Here are the calculated volume per atom and formation energy for 14 crystals of space group Cm, obtained with MACE-MPA-0 in MACE. The mean atomic masses are taken from the formulas and were not calculated.

<table>
<tr><th>crystal</th><th>mean atomic mass (u)</th><th>volume per atom (Å³)</th><th>formation energy (eV/atom)</th></tr>
<tr><td>Al2GaBP4</td><td>32.30</td><td>18.3</td><td>-0.214</td></tr>
<tr><td>Al3Ga4P3N4</td><td>36.34</td><td>14.7</td><td>-0.572</td></tr>
<tr><td>HfSi2Ge4SnO16</td><td>37.49</td><td>10.0</td><td>-2.207</td></tr>
<tr><td>LaAlO3</td><td>42.78</td><td>14.7</td><td>-3.247</td></tr>
<tr><td>Zr3NbMo2N6</td><td>53.54</td><td>11.6</td><td>-0.989</td></tr>
<tr><td>Si5Ge7</td><td>54.07</td><td>22.1</td><td>0.009</td></tr>
<tr><td>Hf2TiSnO8</td><td>54.30</td><td>13.6</td><td>-3.073</td></tr>
<tr><td>TaNb3VN5</td><td>58.06</td><td>10.6</td><td>-1.011</td></tr>
<tr><td>Al4Ga2InAs6P</td><td>60.19</td><td>23.8</td><td>-0.415</td></tr>
<tr><td>ZrSn3Se2S6</td><td>66.47</td><td>25.1</td><td>-0.629</td></tr>
<tr><td>Zr3NbW2N6</td><td>68.19</td><td>11.6</td><td>-0.918</td></tr>
<tr><td>Ge2Bi2S5</td><td>80.39</td><td>26.0</td><td>-0.266</td></tr>
<tr><td>TaNb3As6P2</td><td>80.93</td><td>17.6</td><td>-0.550</td></tr>
<tr><td>GeSnSb2Te2Se3</td><td>103.00</td><td>30.6</td><td>-0.205</td></tr>
</table>

- The formation energy ranges from -3.247 eV/atom for LaAlO3 to 0.009 eV/atom for Si5Ge7.
- On the whole, the formation energy is higher where the volume per atom is larger.
- Not every pair follows the tendency. LaAlO3 has a larger volume per atom than Zr3NbMo2N6 (14.7 Å³ against 11.6 Å³), yet its formation energy of -3.247 eV/atom is lower than the -0.989 eV/atom of Zr3NbMo2N6.
- Averaged over the 3 crystals that contain oxygen, the formation energy is -2.842 eV/atom, against -0.524 eV/atom for the rest.